**Calculated formation energy and volume per atom of crystals with the zinc-blende structure**

Formation energy and volume per atom, calculated with PET-OMat-S in UPET, for 12 crystals with the zinc-blende structure. Values are below. Mean atomic mass here is a formula value, not an output of the runs.

```
crystal  formation energy (eV/atom)  mean atomic mass (u)  volume per atom (Å³)
NiN                           0.382                    36                  10.1
VN                           −0.889                    32                  11.0
BP                           −0.423                    21                  11.7
HfN                          −1.535                    96                  14.8
ZrN                          −1.482                    53                  15.4
CoSi                          0.369                    44                  16.4
FeAs                          0.315                    65                  18.2
MoP                           0.216                    63                  19.9
WP                            0.565                   107                  20.0
TiGe                          0.418                    60                  25.0
YS                           −1.591                    60                  28.7
TlSe                         −0.188                   142                  38.3
```

Volume per atom runs from 10.1 Å³ for NiN up to 38.3 Å³ for TlSe. Most crystals here follow one pattern. The larger the volume per atom, the higher the mean atomic mass. A few break it.

Not all pairs follow. For TiGe, volume per atom is 25.0 Å³ and mean atomic mass is 60 u. For HfN, volume per atom is 14.8 Å³ and mean atomic mass is 96 u. So the larger volume per atom comes with the lower mean atomic mass here. A further exception is YS versus FeAs. YS has volume per atom 28.7 Å³ and mean atomic mass 60 u. FeAs has volume per atom 18.2 Å³ and mean atomic mass 65 u. The larger volume per atom goes with the lower mean atomic mass here too. Mean volume per atom for the 4 crystals that contain nitrogen: 12.8 Å³. For the rest: 22.3 Å³.